### Calculated minimum optical phonon frequency, mean nearest-neighbour distance and Fermi velocity of crystals of space group Immm

For 14 crystals of space group Immm, we calculated the minimum optical phonon frequency, mean nearest-neighbour distance and Fermi velocity with PBEsol, using the unnamed code, and collect the results in the following table.

| crystal | min. optical phonon at Γ (cm⁻¹) | mean nearest-neighbour distance (Å) | mean Fermi velocity (×10⁵ m/s) |
|---|---|---|---|
| TiMo3 | 190 | 2.6784 | 5.156 |
| Rh2Ru | 160 | 2.6410 | 5.038 |
| Cu2Ru | 151 | 2.4752 | 3.653 |
| NbCu2 | 127 | 2.6007 | 4.558 |
| VAu2 | 117 | 2.7476 | 2.232 |
| TaCu2 | 116 | 2.5862 | 5.165 |
| Pt2W | 112 | 2.7178 | 5.708 |
| VPt2 | 110 | 2.6734 | 4.689 |
| NbPt2 | 108 | 2.7840 | 6.289 |
| AuPd2 | 105 | 2.7787 | 2.985 |
| ZrNbSi2 | 80 | 2.6349 | 6.054 |
| HfNbSi2 | 65 | 2.6272 | 6.305 |
| In3Ni | 48 | 2.6878 | 8.630 |
| NbWSi2 | -128 | 2.5445 | 6.829 |

For these crystals, the mean nearest-neighbour distance and the Fermi velocity appear to vary independently of each other.

A negative frequency in this table is to be read as an imaginary one. This indicates that the structure, as given, is not a stable form.